Films that contain nickel: density of states near the Fermi level and work function

The table lists density of states near the Fermi level and work function for 16 films that contain nickel. All values were calculated with PW91 in VASP. Prior to these calculations, all structures had been relaxed with PBE.

| crystal | crystal structure | film | DOS within 0.2 eV of the Fermi level (states/eV per atom) | work function (eV) |
|---|---|---|---|---|
| NiPtSi(11-20) | P3m1 | 7.8 Å | 0.56 | 5.0 |
| NiSi(010) | Pmmn | 9.9 Å | 0.38 | 4.9 |
| Co5Ni2(001) | – | 12 Å, Ni at the surface | 1.31 | 4.8 |
| NiMoSi(110) | – | 10 Å, Mo at the surface | 1.20 | 4.8 |
| CoNiSiGe(010) | Pmn2_1 | 10.6 Å | 0.76 | 4.7 |
| Fe2Ni(001) | I4/mmm | 5.5 Å | 1.07 | 4.7 |
| Ni2SiGe(010) | P2_1/m | 6.8 Å | 0.45 | 4.6 |
| VNiPt(010) | Imm2 | 11.0 Å | 1.28 | 4.6 |
| NiPtGe2(010) | Pmn2_1 | 5.6 Å | 0.59 | 4.6 |
| FeNi(11-20) | R-3m | 8.8 Å | 1.11 | 4.3 |
| Ni3Sn4(001) | C2/m | 10.2 Å | 0.62 | 4.3 |
| YNi2Si2(100) | I4/mmm | 6.0 Å | 0.69 | 4.2 |
| Ni3Si2Ge(001) | Pmmn | 14.3 Å | 0.24 | 4.2 |
| CaNi2As2(100) | I4/mmm | 8.2 Å | 0.60 | 4.1 |
| HfNi(001) | – | 10 Å, Hf at the surface | 0.81 | 4.1 |
| ZrNiSi2(010) | Pmn2_1 | 17.2 Å | 0.45 | 3.3 |

The highest density of states near the Fermi level is found for Co5Ni2(001) (1.31 states/eV per atom), the lowest for Ni3Si2Ge(001) (0.24 states/eV per atom). No clear relation between the density of states near the Fermi level and the work function is seen in this table.